# Calculated work function and maximum atomic spin moment of films with (010) faces

We calculated the work function and maximum atomic spin moment of 13 films with (010) faces with r2SCAN in VASP 6.6.1. The results are collected in the table below. The structures used here are not relaxed with the same method. They were relaxed earlier with PBE.

```
crystal,crystal structure,film,work function (eV),max. spin moment of an atom (μB)
CoNi3Pd2(010),Amm2,5.6 Å,4.705,2.197
TiVO4(010),Cmmm,9.9 Å,5.753,1.423
La2Ni2SiC3(010),–,"9 Å, Si at the surface",4.210,0.108
Na2CuO2(010),Immm,9.1 Å,3.250,0.576
ZrTiCrN3(010),Imm2,8.8 Å,2.881,3.211
Cr2SbAs(010),–,"7 Å, Sb at the surface",5.038,3.497
NbMnP(010),Pnma,3.6 Å,4.273,2.765
CoNiCu(010),Imm2,3.6 Å,4.712,2.043
CrAs(010),Pnma,5.4 Å,4.720,3.480
Fe3CoNi2(010),C2/m,7.2 Å,4.644,3.171
Cr2AsP(010),–,"7 Å, P at the surface",4.789,3.330
CoNiCuSn(010),P2_1/m,4.3 Å,4.579,1.930
MoGeO4(010),Cmmm,13.4 Å,5.370,1.361
```

Of all crystals in the table, Cr2SbAs(010) has the largest maximum atomic spin moment and La2Ni2SiC3(010) the smallest. Knowing the work function of a crystal in this table does not tell us much about its maximum atomic spin moment. Split the table in two groups. The 4 crystals that contain chromium have a mean maximum atomic spin moment of 3.380 μB, and all others have a mean of 1.730 μB.